Point defects in crystals that contain carbon: change in volume per atom and distance to the site's neighbours

The table below gives the change in volume per atom and distance to the site's neighbours of 8 point defects in crystals that contain carbon, calculated with SevenNet-l3i5 in SevenNet 0.13.0.

\begin{tabular}{lrrrr}
\hline
crystal & crystal structure & defect & change in volume (\%) & mean distance to neighbours (Å) \\
\hline
TaW2CN2 & Cm & 16.7\% P & 4.72 & 2.36 \\
TiSiC2 & P3m1 & 11.1\% In & 2.44 & 2.22 \\
Y2C3N6 & C2/m & Ge-doped, cell of 33 atoms & 2.12 & 1.70 \\
Ti4CN3 & R-3m & 16.7\% O & 0.74 & 2.21 \\
In2TeC & R3m & 7.14\% Zn & -0.36 & 2.23 \\
Si3Ge2C & P3m1 & 8.33\% Ga, +2.25\% biaxial strain in the (0001) plane & -0.38 & 2.41 \\
Si7C & R3 & P-doped, cell of 32 atoms & -0.42 & 1.83 \\
HfC & rock salt & 25\% W & -3.75 & 2.30 \\
\hline
\end{tabular}

In this table, the distance to the site's neighbours and the change in volume per atom do not appear to be related in any clear way. Of the crystals in the table, Si3Ge2C with 8.33% Ga has the largest distance to the site's neighbours, at 2.41 Å, and Ge-doped Y2C3N6 has the smallest distance to the site's neighbours, at 1.70 Å.